**The density of states near the Fermi level and volume per atom of crystals that contain cadmium**

For 9 crystals that contain cadmium, the density of states near the Fermi level and volume per atom given below were calculated with PBEsol using the unnamed code. Unlike the other columns, the mean atomic mass derives from the formula rather than from the calculations.

| crystal | structure | DOS within 0.2 eV of the Fermi level (states/eV per atom) | volume per atom (Å³) | mean atomic mass (u) |
|---|---|---|---|---|
| CdSnSbBr | Pmmn | 0.27 | 27.33 | 108.20 |
| Cd3Ni3Te4 | Pm | 0.48 | 22.12 | 102.37 |
| CdGeAsP | R3m | 0.36 | 24.13 | 72.73 |
| CdSiN2 | R-3m | 0.20 | 15.02 | 42.13 |
| Cd4As2S | P3m1 | 0.09 | 28.49 | 90.22 |
| ZnCd2CuO4 | P3m1 | 0.47 | 13.62 | 52.22 |
| Cd2Pb2Sb3P | C2 | 0.11 | 33.17 | 129.43 |
| Cd3HgSe4 | R-3m | 0.39 | 22.44 | 106.71 |
| TiCdNi | P-62m | 1.05 | 14.91 | 72.99 |

The density of states near the Fermi level is highest for TiCdNi, with 1.05 states/eV per atom, and lowest for Cd4As2S, with 0.09 states/eV per atom. In most pairs of crystals, the one whose volume per atom is larger has the lower density of states near the Fermi level. CdGeAsP has a larger volume per atom than CdSiN2 (24.13 Å³ against 15.02 Å³), yet its density of states near the Fermi level is higher, at 0.36 states/eV per atom against 0.20 states/eV per atom. A close match in volume per atom between CdSiN2 (15.02 Å³) and TiCdNi (14.91 Å³) does not extend to the density of states near the Fermi level, which is 0.20 states/eV per atom and 1.05 states/eV per atom respectively.